### Calculated lattice parameter a, minimum direct gap and density for crystals of space group P4/mmm that contain oxygen

For this table we calculated the lattice parameter a, minimum direct gap and density of 10 crystals of space group P4/mmm that contain oxygen, using optB88-vdW as implemented in VASP. The mean atomic mass column needs no calculation of its own, since the formula fixes it.

```
crystal    mean atomic mass (u)  a (Å)  minimum direct gap (eV)  density (g/cm³)
Ba2ZrTiO6                  51.0  4.140                    1.960              6.0
HfPbSO2                    89.9  4.121                    1.589              8.5
Ba2HfTiO6                  59.7  4.121                    1.935              7.1
NaLaHf2O6                  61.5  4.071                    3.692              7.4
GaPb2SbO6                  70.2  3.991                    0.616              9.0
Sr2GaSbO6                  46.3  3.967                    1.000              6.0
Ca2GaSbO6                  36.8  3.909                    1.754              5.0
NaLaTi2O6                  35.4  3.881                    2.140              5.0
BaZrAl2O6                  37.9  3.763                    2.160              5.9
MgZn3O4                    35.6  3.040                    2.425              5.9
```

There is a general trend in the table for the lattice parameter a to be larger where the mean atomic mass is higher. The trend does not hold for GaPb2SbO6 and Ba2ZrTiO6. GaPb2SbO6 has a higher mean atomic mass than Ba2ZrTiO6 (70.2 u and 51.0 u). Its lattice parameter a of 3.991 Å is still smaller than the 4.140 Å of Ba2ZrTiO6. At the upper end of the lattice parameter a range is Ba2ZrTiO6, with 4.140 Å. At the lower end is MgZn3O4, with 3.040 Å.

These calculations cover properties, not whether a crystal can be made, and some of the crystals listed are purely hypothetical.